### Density, band gap and lattice parameter a for a set of crystals of space group Fm-3m that contain oxygen

The following table gathers 9 crystals of space group Fm-3m that contain oxygen, together with their density, band gap and lattice parameter a as calculated at the PBE+U level in VASP. Only the mean atomic mass stands apart here, as it is obtained from the formula and not from the calculations.

<table>
<tr><th>crystal</th><th>mean atomic mass (u)</th><th>density (g/cm³)</th><th>band gap (eV)</th><th>a (Å)</th></tr>
<tr><td>CaV2O6</td><td>26.4</td><td>3.746</td><td>0.2</td><td>7.50</td></tr>
<tr><td>ZrTiGe2O6</td><td>38.0</td><td>4.854</td><td>1.6</td><td>8.04</td></tr>
<tr><td>CaSb2O6</td><td>42.2</td><td>5.158</td><td>0.0</td><td>7.88</td></tr>
<tr><td>La2AlFeO6</td><td>45.7</td><td>6.528</td><td>2.4</td><td>7.75</td></tr>
<tr><td>Zn6WO8</td><td>46.9</td><td>7.200</td><td>0.0</td><td>8.66</td></tr>
<tr><td>ZrTiSn2O6</td><td>47.3</td><td>5.818</td><td>1.8</td><td>8.14</td></tr>
<tr><td>Ba2CaMoO6</td><td>50.7</td><td>5.510</td><td>2.3</td><td>8.48</td></tr>
<tr><td>CaMoPb2O6</td><td>64.6</td><td>7.334</td><td>1.9</td><td>8.37</td></tr>
<tr><td>HfTiPb2O6</td><td>73.7</td><td>9.092</td><td>2.6</td><td>8.13</td></tr>
</table>

Of all the crystals here, Zn6WO8 has the largest lattice parameter a (8.66 Å), while CaV2O6 has the smallest (7.50 Å). There is a general tendency in the table for the mean atomic mass to increase as the lattice parameter a increases. Contrary to this tendency, Zn6WO8 has a larger lattice parameter a than HfTiPb2O6 (8.66 Å against 8.13 Å), while its mean atomic mass is lower (46.9 u against 73.7 u).